### Calculated density and volume per atom of crystals of two elements

Calculations with PBE, carried out in VASP, yielded the density and volume per atom of the 8 crystals of two elements shown in the table. The mean atomic mass follows from the composition and is therefore not a calculated result.

| crystal | structure | density (g/cm³) | volume per atom (Å³) | mean atomic mass (u) |
|---|---|---|---|---|
| SrOs3 | Cu3Au type | 15.5 | 17.6 | 164.6 |
| Ta2Ag | R-3m | 14.3 | 18.2 | 156.6 |
| W2Sn | P4/mmm | 14.1 | 19.1 | 162.1 |
| Cd4Se | P4/nbm | 7.1 | 24.6 | 105.7 |
| BeSb | P4/mmm | 5.4 | 20.2 | 65.4 |
| Sc2Mo | P6/mmm | 5.3 | 19.6 | 62.0 |
| Ga4P | I4/mmm | 5.2 | 19.9 | 62.0 |
| K3W | Fm-3m | 3.1 | 40.0 | 75.3 |

Crystals with a higher density tend to have a smaller volume per atom. One departure is seen for Cd4Se, whose density of 7.1 g/cm³ is higher than the 5.3 g/cm³ of Sc2Mo, while its volume per atom of 24.6 Å³ is larger than the 19.6 Å³ of Sc2Mo. The atoms of Cd4Se are heavier on average than those of Sc2Mo (105.7 u against 62.0 u). This accounts for the greater density of Cd4Se, even though its volume per atom is larger. The largest volume per atom in the table is found for K3W (40.0 Å³), the smallest for SrOs3 (17.6 Å³).